## Surface energy and electron affinity of films with (11-20) faces

For 12 films with (11-20) faces, the surface energy and electron affinity were calculated with PBEsol, using the unnamed plane-wave code. The results are given in the following table.

| crystal | crystal structure | film | surface energy (J/m²) | electron affinity (eV) |
|---|---|---|---|---|
| TiO2(11-20) | P6_222 | 9.5 Å | 0.653 | 4.2 |
| GaAlN2(11-20) | R3m | 9.4 Å | 2.175 | 3.7 |
| MgTe(11-20) | NiAs type | 10.5 Å | 0.521 | 4.2 |
| ZnCdSeS(11-20) | R3m | 4.0 Å | 0.265 | 3.7 |
| W2CO(11-20) | P3m1 | 7.3 Å | 1.017 | 4.5 |
| BaMg2As2(11-20) | P-3m1 | 13.4 Å | 0.744 | 2.8 |
| ZnHgSeS(11-20) | R3m | 12.2 Å | 0.307 | 4.7 |
| Al2Ga2InSb5(11-20) | R3m | 4.4 Å | 0.454 | 3.8 |
| Si2GeC(11-20) | P3m1 | 6.8 Å | 0.459 | 4.4 |
| Sr2Au2AsP(11-20) | P-6m2 | 11.0 Å | 0.891 | 3.7 |
| Al3InN4(11-20) | P3m1 | 4.8 Å | 1.963 | 4.1 |
| GaAlAs2(11-20) | P3m1 | 16.0 Å | 0.682 | 4.1 |

The highest surface energy in the table was found for GaAlN2(11-20) (2.175 J/m²), the lowest for ZnCdSeS(11-20) (0.265 J/m²). Ordering the crystals by electron affinity did not bring their surface energy into any evident pattern. Among the crystals in the table, 4 contain aluminium. Their mean surface energy was 1.319 J/m², while that of the others was 0.607 J/m².